Films that contain zirconium and their ionisation energy, electron affinity and minimum direct gap

Listed here are 9 films that contain zirconium together with their ionisation energy, electron affinity and minimum direct gap, each value having been calculated at the r2SCAN level in VASP. Before the calculations, the structures were relaxed with PBEsol.

| crystal | crystal structure | film | ionisation energy (eV) | electron affinity (eV) | minimum direct gap (eV) |
|---|---|---|---|---|---|
| YZrHCl(11-20) | R3m | 7.0 Å | 2.883 | 2.707 | 0.23 |
| Zr3W2O10(110) | – | 7 Å, W at the surface | 5.245 | 4.452 | 0.86 |
| Ca2ZrSnS6(010) | P2_1/c | 3.5 Å | 5.587 | 4.364 | 1.37 |
| ZrO2(100) | P4_2/nmc | 7.2 Å | 6.145 | 2.169 | 4.02 |
| ZrTiO4(100) | C2/m | 10.1 Å | 6.226 | 3.834 | 2.53 |
| ZrGeSO3(001) | – | 10 Å, S at the surface | 6.282 | 4.779 | 1.95 |
| Zr4HfO10(101) | I4/m | 8.5 Å | 6.619 | 2.185 | 4.50 |
| ZrHfSO3(010) | – | 10 Å, S at the surface | 7.275 | 4.574 | 2.74 |
| ZrHfO4(010) | – | 10 Å, O at the surface | 7.380 | 3.488 | 3.96 |

A higher ionisation energy is usually accompanied by a larger minimum direct gap in this table. Not every pair follows the trend. ZrGeSO3(001), whose ionisation energy is higher than that of ZrO2(100) (6.282 eV versus 6.145 eV), has a minimum direct gap of 1.95 eV, which is smaller than the 4.02 eV found for ZrO2(100). The same irregularity appears in the comparison of ZrHfO4(010) with Zr4HfO10(101), where ZrHfO4(010) combines the higher ionisation energy (7.380 eV, against 6.619 eV) with a minimum direct gap that is smaller (3.96 eV, against 4.50 eV). The extremes of the minimum direct gap in this set are Zr4HfO10(101), at 4.50 eV, and YZrHCl(11-20), at 0.23 eV, the former being the largest and the latter the smallest. Those 3 crystals in the table that contain hafnium average 3.73 eV in minimum direct gap, while the others average 1.83 eV.